### Results for crystals that contain nitrogen: mean nearest-neighbour distance and density

We start with 10 crystals that contain nitrogen. Their mean nearest-neighbour distance and density were calculated with SevenNet-l3i5 in SevenNet 0.13.0, and the table shows the results.

| crystal | structure | mean nearest-neighbour distance (Å) | density (g/cm³) |
|---|---|---|---|
| TaNbN2 | P-3m1 | 2.2450 | 11.4 |
| ZrHf3N2 | Amm2 | 2.2409 | 11.5 |
| NbVN2 | P4/mmm | 2.1501 | 7.1 |
| Ti2NbMo3N6 | P3m1 | 2.1227 | 7.6 |
| CrW2MoN4 | Cm | 2.1124 | 12.1 |
| Ti3V2CN4 | R3m | 2.0870 | 5.6 |
| Sc2BN3 | P-3m1 | 2.0723 | 4.2 |
| Pd2NCl | P4_2 | 2.0572 | 5.4 |
| ScAlN2 | P-4m2 | 1.9749 | 3.3 |
| YGaBN3 | P3m1 | 1.8194 | 4.9 |

Of all the crystals in the table, CrW2MoN4 has the highest density, at 12.1 g/cm³, and ScAlN2 the lowest density, at 3.3 g/cm³. A larger mean nearest-neighbour distance and a higher density tend to go together in these crystals, even if not every crystal fits the pattern. TaNbN2 and CrW2MoN4 are an example that does not fit. Although the mean nearest-neighbour distance of TaNbN2 is larger (2.2450 Å, versus 2.1124 Å for CrW2MoN4), its density is lower (11.4 g/cm³, versus 12.1 g/cm³). The mean nearest-neighbour distance of Ti2NbMo3N6, 2.1227 Å, is close to the 2.1124 Å of CrW2MoN4, but the two crystals are clearly apart in density, with 7.6 g/cm³ and 12.1 g/cm³.